The table lists shear modulus and maximum zone-centre phonon frequency without LO shift for 11 crystals of space group Imm2. All values were calculated with SevenNet-0 in SevenNet.

| crystal | shear modulus (GPa) | max. phonon at Γ, no LO shift (cm⁻¹) |
|---|---|---|
| La2GaPt2As | 16.3 | 194.22 |
| AlGa3InP5 | 29.3 | 392.31 |
| AlGa3InAs5 | 24.3 | 320.25 |
| ScTa2FeO8 | 83.3 | 792.66 |
| TaNb3N4 | 93.8 | 509.33 |
| ScAu7Pt | 12.2 | 191.06 |
| SiC | 88.0 | 940.19 |
| TaVN2 | 106.8 | 470.94 |
| ZnHg2Te2S | 9.6 | 215.36 |
| AlGa3InSb5 | 14.9 | 294.67 |
| Cd2PbTe2Se | 6.3 | 143.84 |

Of the crystals in the table, SiC has the highest maximum zone-centre phonon frequency without LO shift, at 940.19 cm⁻¹. The lowest maximum zone-centre phonon frequency without LO shift belongs to Cd2PbTe2Se, at 143.84 cm⁻¹. A higher shear modulus mostly goes with a higher maximum zone-centre phonon frequency without LO shift. This is a tendency, not a strict rule.

One exception is TaVN2. Its shear modulus of 106.8 GPa exceeds the 83.3 GPa of ScTa2FeO8. Its maximum zone-centre phonon frequency without LO shift, 470.94 cm⁻¹, is nevertheless lower than the 792.66 cm⁻¹ of ScTa2FeO8. Split the table by whether the crystals contain tantalum. The 3 that do have a mean maximum zone-centre phonon frequency without LO shift of 590.98 cm⁻¹. The others have a mean of 336.49 cm⁻¹. The maximum zone-centre phonon frequency without LO shift falls steadily along AlGa3InP5 392.31 cm⁻¹, AlGa3InAs5 320.25 cm⁻¹, AlGa3InSb5 294.67 cm⁻¹. In this series one element moves down its group.